Calculations with SevenNet-l3i5 in SevenNet 0.13.0 provide the surface energy and mean nearest-neighbour distance of the 9 films that contain titanium compiled below.

| crystal | crystal structure | film | surface energy (J/m²) | mean nearest-neighbour distance (Å) |
|---|---|---|---|---|
| TiFeSb4(100) | I422 | 10.0 Å | 0.2 | 2.65 |
| Sr2TiSnO6(100) | P4/mbm | 5.7 Å | 0.8 | 2.03 |
| TiO2(001) | rutile | 5.9 Å | 0.9 | 1.80 |
| Ti3Sn(0001) | P6_3/mmc | 4.7 Å | 1.0 | 2.70 |
| TiCo2Sn(110) | Heusler | 6.4 Å | 1.3 | 2.53 |
| Hf2TiCN2(010) | Imm2 | 6.8 Å | 1.6 | 2.17 |
| Ti2GaC(10-10) | P6_3/mmc | 10.5 Å | 2.1 | 2.25 |
| Ti3NbAl2C2(11-20) | P3m1 | 7.7 Å | 2.2 | 2.24 |
| Ti2VCN2(11-20) | P3m1 | 8.9 Å | 2.4 | 1.99 |

Among the entries, the highest surface energy belongs to Ti2VCN2(11-20), at 2.4 J/m², and the lowest to TiFeSb4(100), at 0.2 J/m². The table reveals no consistent connection between surface energy and mean nearest-neighbour distance.